Computed band gap, maximum zone-centre phonon frequency without LO shift and lattice parameter c for crystals with the wurtzite structure

Calculations with revPBE+D3 in SIESTA yield the band gap, maximum zone-centre phonon frequency without LO shift and lattice parameter c of the 7 crystals with the wurtzite structure in the table.

```
crystal  band gap (eV)  max. phonon at Γ, no LO shift (cm⁻¹)   c (Å)
HgTe              0.00                                147.60  7.4970
HgSe              0.00                                179.52  6.8968
HgS               0.00                                291.41  6.6545
ZnO               1.09                                519.49  5.2680
ZnSe              1.64                                225.99  6.5748
ZnS               2.65                                349.17  6.2411
BN                5.40                               1125.88  4.2148
```

As a tendency, crystals whose lattice parameter c is larger have a smaller band gap. The tendency does not hold for ZnSe and ZnO: the lattice parameter c of ZnSe is larger (6.5748 Å against 5.2680 Å), but its band gap, 1.64 eV, is larger than that of ZnO, 1.09 eV. A mean band gap of 0.00 eV holds for the 3 crystals that contain mercury, and one of 2.70 eV for the others.

Band gaps from revPBE+D3 usually lie below the measured values.